The table below gives the maximum zone-centre phonon frequency without LO shift and formation energy of 10 crystals of space group Pmm2, all calculated with PET-OMat-S in UPET.

| crystal | max. phonon at Γ, no LO shift (cm⁻¹) | formation energy (eV/atom) |
|---|---|---|
| Ta3NbN4 | 612 | -1.1854 |
| ZrNbV2Si4 | 405 | -0.3572 |
| Ta3V3Sb2 | 250 | -0.0815 |
| HfNiSi2 | 471 | -0.4253 |
| Fe2CoPt | 256 | -0.1013 |
| Si5Sn3 | 426 | 0.1549 |
| ZrHf3Si2Ge2 | 333 | -0.4936 |
| HfTiV2N4 | 608 | -1.3912 |
| Fe2Ni5Pt | 270 | -0.1231 |
| NiRuWMo | 222 | 0.0404 |

Crystals with a higher maximum zone-centre phonon frequency without LO shift mostly have a lower formation energy, though not without exceptions. Si5Sn3 and Fe2CoPt go against this. The maximum zone-centre phonon frequency without LO shift of Si5Sn3 is higher (426 cm⁻¹ against 256 cm⁻¹), but its formation energy is higher (0.1549 eV/atom against -0.1013 eV/atom). The 3 crystals that contain hafnium have a mean formation energy of -0.7700 eV/atom. For the others the mean is -0.2362 eV/atom.